All values of defect formation energy, gap between filled and empty levels and maximum atomic spin moment in this table come from r2SCAN calculations performed with VASP 6.6.1 on 11 point defects in crystals that contain nitrogen.

```
crystal     crystal structure                                      defect  defect formation energy (eV)  gap between filled and empty levels (eV)  max. spin moment of an atom (μB)
MgSiN2                  I-42d                Si vacancy, cell of 31 atoms                        11.182                                       0.8                              0.58
LiGe2N3                Cmc2_1   N vacancy (3-fold site), cell of 35 atoms                         3.407                                       0.6                              0.26
HfSi5N8                   I-4  N vacancy (next to 2 Si), cell of 27 atoms                         3.335                                       0.6                              0.18
Al2GaInN4                  Pm  Al vacancy (site 2 of 2), cell of 31 atoms                         9.044                                       0.4                              0.48
InAlN2                   P3m1                In vacancy, cell of 35 atoms                         5.893                                       0.4                              0.53
Si5GeN8                    Pm  Si vacancy (site 4 of 5), cell of 27 atoms                        11.841                                       0.3                              0.65
Sc3AlN4                 P-43m                 N vacancy, cell of 31 atoms                         4.403                                       0.1                              0.10
Al2InN3                Cmc2_1  Al vacancy (site 1 of 2), cell of 23 atoms                         8.969                                       0.1                              0.54
SiGe3Sn2N8                R3m                Ge vacancy, cell of 27 atoms                         6.715                                       0.0                              0.56
Ge3N4                    P31c   N vacancy (site 4 of 4), cell of 27 atoms                         3.016                                       0.0                              0.13
Si3N4                  P6_3/m   N vacancy (site 1 of 2), cell of 27 atoms                         6.378                                       0.0                              0.11
```

With 11.841 eV, the Si vacancy in Si5GeN8 shows the highest defect formation energy in the table, while the lowest defect formation energy, 3.016 eV, belongs to the N vacancy in Ge3N4. In most cases, a higher defect formation energy goes together with a larger maximum atomic spin moment. Compared with the N vacancy in LiGe2N3, the N vacancy in Si3N4 has a higher defect formation energy (6.378 eV vs. 3.407 eV) and still a smaller maximum atomic spin moment (0.11 μB vs. 0.26 μB), contrary to the trend. The tendency is also broken by the Al vacancy in Al2GaInN4 and the Ge vacancy in SiGe3Sn2N8, since the Al vacancy in Al2GaInN4, despite its higher defect formation energy (9.044 eV, compared with 6.715 eV for the Ge vacancy in SiGe3Sn2N8), has a maximum atomic spin moment of 0.48 μB, which is smaller than the 0.56 μB of the Ge vacancy in SiGe3Sn2N8.

All defects are treated as neutral. Their energies are given for atoms exchanged with the pure elements.